## Films with (100) faces, ionisation energy and electron affinity from calculation

Calculations with PBE in GPAW 26.7.0 give the ionisation energy and electron affinity of the 20 films with (100) faces shown in the table. Structural relaxation preceded the calculations and was done with PBEsol.

```
crystal	crystal structure	film	ionisation energy (eV)	electron affinity (eV)
GeO2(100)	–	11 Å, O at the surface	8.1	6.19
TiO2(100)	P4_2/mnm	9.2 Å	7.7	5.20
TeSe(100)	C2	16.7 Å	4.9	4.82
AlGa2P2N(100)	Imm2	5.4 Å	5.0	4.78
TaAs(100)	I4_1md	3.4 Å	4.8	4.73
SiGeSnN4(100)	–	14 Å, Sn at the surface	4.8	4.66
CdSO4(100)	Pmn2_1	9.8 Å	7.5	4.58
IrSbTe(100)	Pca2_1	16.0 Å	4.8	4.54
In2TeS(100)	Pmn2_1	8.4 Å	5.3	4.37
Si5Ge4C(100)	Imm2	3.7 Å	5.0	4.26
AlGaInN3(100)	P2_1	9.8 Å	5.4	4.02
In3SbP2(100)	I-4m2	8.6 Å	4.6	3.81
Al2GaAs2P(100)	Imm2	4.0 Å	5.5	3.66
Zn2CdTe3(100)	I-4m2	11.0 Å	5.1	3.57
ZrTiO4(100)	Pmn2_1	5.8 Å	7.5	3.52
HfO2(100)	–	10 Å, O at the surface	7.2	3.12
Rb2S3(100)	Cmc2_1	3.7 Å	4.5	2.96
Si2CN4(100)	Aea2	5.5 Å	6.2	2.69
BaLiGaP2(100)	I-4m2	4.0 Å	3.5	2.58
Li2GeO3(100)	Cmc2_1	4.8 Å	6.0	2.28
```

The table shows no clear relation between electron affinity and ionisation energy. Averaged over the 6 crystals that contain oxygen, the ionisation energy is 7.3 eV, compared with 5.0 eV for the rest.

BaLiGaP2(100) has the lowest ionisation energy (3.5 eV), and GeO2(100) the highest (8.1 eV). The electron affinity of Zn2CdTe3(100) (3.57 eV) is close to that of ZrTiO4(100) (3.52 eV), while the ionisation energy is 5.1 eV and 7.5 eV respectively.